# Density of states near the Fermi level, work function and net spin moment per atom calculated for films with (111) faces

The density of states near the Fermi level, work function and net spin moment per atom of 8 films with (111) faces, calculated at the PBEsol level with the unnamed plane-wave code, are listed in the table.

| crystal | crystal structure | film | DOS within 0.2 eV of the Fermi level (states/eV per atom) | work function (eV) | net moment per atom (μB) |
|---|---|---|---|---|---|
| Mo3S2O4(111) | – | 8 Å, S at the surface | 0.67 | 5.52 | 0.20 |
| CoPt3(111) | – | 11 Å, Co at the surface | 1.46 | 5.50 | 0.72 |
| Mn4Ni4N(111) | – | 8 Å, Ni at the surface | 1.37 | 5.20 | 0.07 |
| Co(111) | Fd-3m | 9.4 Å | 1.17 | 5.13 | 1.71 |
| Fe6AuPt(111) | – | 8 Å, Au at the surface | 1.10 | 5.05 | 2.05 |
| Mo3Se2O4(111) | – | 8 Å, Se at the surface | 0.55 | 4.91 | 0.21 |
| Fe6NiPt(111) | – | 8 Å, Ni at the surface | 1.26 | 4.82 | 2.14 |
| GdPt3(111) | Cu3Au type | 4.7 Å | 1.06 | 4.00 | 1.76 |

In most cases, the work function is smaller where the net spin moment per atom is larger. One counterexample is found in Co(111), whose net spin moment per atom is larger than that of Mo3Se2O4(111) (1.71 μB against 0.21 μB) while its work function is larger (5.13 eV against 4.91 eV). With 5.52 eV, the work function of Mo3S2O4(111) is the largest in the set. The smallest work function, 4.00 eV, is calculated for GdPt3(111).